Here we summarize r2SCAN calculations in the unnamed code of the formation energy, density and mean nearest-neighbour distance for 9 crystals of space group P4/mmm. The mean atomic mass is not a result of the calculations. It follows directly from the formula.

```
crystal	mean atomic mass (u)	formation energy (eV/atom)	density (g/cm³)	mean nearest-neighbour distance (Å)
Na4Mg2CS2	24.08	-0.276	1.966	2.59
NbAlRu2	80.51	-0.659	9.166	2.66
HfNbV2N4	53.66	-1.373	8.600	2.16
Sr2NbBiO6	57.31	-2.456	6.284	2.23
HfTa3O8	70.78	-2.810	11.337	2.14
Sc2InCo	65.92	-0.493	5.737	2.85
Ti4Al5Ag	43.42	-0.384	4.481	2.82
Cd4Te2SeS	101.98	-0.480	6.769	2.92
AlGaNi2	53.52	-0.523	7.518	2.48
```

The mean nearest-neighbour distance and the formation energy tend to move in the same direction here, so crystals with a larger mean nearest-neighbour distance generally have a higher formation energy. The trend does not hold for Sc2InCo and Na4Mg2CS2. With 2.85 Å against 2.59 Å, Sc2InCo has the larger mean nearest-neighbour distance, and still its formation energy, at -0.493 eV/atom, is lower than that of Na4Mg2CS2, at -0.276 eV/atom. The mean nearest-neighbour distance is largest for Cd4Te2SeS, with 2.92 Å, and smallest for HfTa3O8, with 2.14 Å.